Band gaps of crystals of space group Cm that contain phosphorus

Listed below are the band gaps of 7 crystals of space group Cm that contain phosphorus, as calculated using mBJ and the VASP code. Structural relaxation had been carried out beforehand using r2SCAN. The mean atomic mass listed in the table follows from the composition and requires no calculation.

| crystal | band gap (eV) | mean atomic mass (u) |
|---|---|---|
| Ta2AsP | 0.0 | 116.95 |
| AlIn4As4P | 1.0 | 81.69 |
| Al3SbAsP | 1.5 | 51.43 |
| AlIn2BP4 | 0.9 | 48.92 |
| B3SbAsP | 1.2 | 43.35 |
| GaAlP2 | 2.5 | 39.66 |
| Al6GaP7 | 2.4 | 32.03 |

The data indicate an inverse tendency: where the mean atomic mass is higher, the band gap is mostly smaller. An exception is AlIn4As4P: its mean atomic mass (81.69 u) is higher than that of AlIn2BP4 (48.92 u), yet its band gap (1.0 eV) is larger than that of AlIn2BP4 (0.9 eV). The largest band gap in the table is that of GaAlP2, at 2.5 eV, whereas Ta2AsP, at 0.0 eV, has the smallest.